The table lists the surface energy, electron affinity and minimum direct gap of 9 films that contain zinc, all calculated with PBE in GPAW.

```
crystal,crystal structure,film,surface energy (J/m²),electron affinity (eV),minimum direct gap (eV)
MgZn2CdO4(110),Amm2,7.7 Å,1.2,4.7,0.60
ZnCdO2(010),Cm,8.6 Å,0.7,5.0,0.75
ZnPtAs2(11-20),R3m,4.1 Å,0.3,4.3,0.87
ZnBi(001),Pbca,4.2 Å,0.2,3.4,0.89
ZnO(10-10),wurtzite,8.5 Å,0.8,4.8,1.03
ZnHg2Te2Se(100),I-4m2,4.5 Å,0.1,4.0,1.18
ZnCdSe2(11-20),R3m,8.4 Å,0.2,4.2,1.55
ZnHgSeS(11-20),R3m,4.1 Å,0.2,4.1,1.72
Mg3ZnO4(110),P4/mmm,4.3 Å,0.8,2.7,2.70
```

The largest minimum direct gap belongs to Mg3ZnO4(110) (2.70 eV) and the smallest to MgZn2CdO4(110) (0.60 eV). The minimum direct gap and the electron affinity largely run against each other: a larger minimum direct gap usually comes with a smaller electron affinity. One exception is ZnCdSe2(11-20), which has a larger minimum direct gap than ZnBi(001) (1.55 eV against 0.89 eV) but a larger electron affinity (4.2 eV against 3.4 eV).